The defect formation energy, outward shift of the neighbours and maximum shift of a host atom of point defects in crystals that contain vanadium

This table gives the defect formation energy, outward shift of the neighbours and maximum shift of a host atom for 7 point defects in crystals that contain vanadium. The values come from calculations with PBE+D3(BJ), done in VASP 6.6.1.

```
crystal	crystal structure	defect	defect formation energy (eV)	mean outward shift of neighbours (Å)	max. shift of a host atom (Å)
VCrS4	P-6m2	Cr-on-V antisite, cell of 24 atoms	0.499	-0.031	0.031
V2O5	Pmmn	O vacancy (3-fold site), cell of 27 atoms	-1.014	-0.060	2.682
VWSe2S2	P-6m2	Se vacancy, cell of 23 atoms	2.855	-0.077	0.101
VWMo2S8	Pmm2	S-on-Mo antisite (site 2 of 2), cell of 24 atoms	4.796	0.047	0.089
V2Te3Se	P3m1	Te vacancy (site 3 of 3), cell of 23 atoms	1.636	0.330	1.952
NbVS4	P-6m2	S vacancy (next to 3 V), cell of 23 atoms	1.944	0.213	0.609
VTeSe	P-6m2	Te-on-Se antisite, cell of 24 atoms	0.572	0.069	0.069
```

In this table, the defect formation energy and the outward shift of the neighbours show no clear relation. The outward shift of the neighbours ranges from −0.077 Å for the Se vacancy in VWSe2S2 to 0.330 Å for the Te vacancy in V2Te3Se.

The defects are neutral. Their energies are for atoms exchanged with the pure elements.